### Crystals that contain silicon compared by formation energy and minimum direct gap

Below are formation energy and minimum direct gap of 10 crystals that contain silicon, calculated with LDA using ABINIT.

```
crystal,structure,formation energy (eV/atom),minimum direct gap (eV)
HfSiO4,Cmmm,-3.39,1.85
HfSiO4,F-43m,-3.36,4.79
HfSi2O6,C222,-3.28,5.06
SiO2,P6_422,-3.16,5.78
CaCdSi2O6,C2/c,-2.91,4.03
Si3N4,Fd-3m,-1.45,3.42
Si3N4,I-43d,-1.44,4.21
MgSiS3,R-3,-1.01,1.76
VCoSi,half-Heusler,-0.65,0.94
CrSi2,P6_422,-0.45,0.51
```

The formation energy and the minimum direct gap tend to move in opposite directions: higher formation energy, smaller minimum direct gap. Compare SiO2 and HfSiO4 (Cmmm): the formation energy of SiO2 is higher (−3.16 eV/atom against −3.39 eV/atom), while its minimum direct gap is larger (5.78 eV against 1.85 eV).

With almost equal formation energy (−3.39 eV/atom and −3.36 eV/atom), HfSiO4 (Cmmm) and HfSiO4 (F-43m) still differ clearly in minimum direct gap (1.85 eV and 4.79 eV). Mean minimum direct gap: 4.30 eV for the 5 crystals that contain oxygen, 2.17 eV for the others.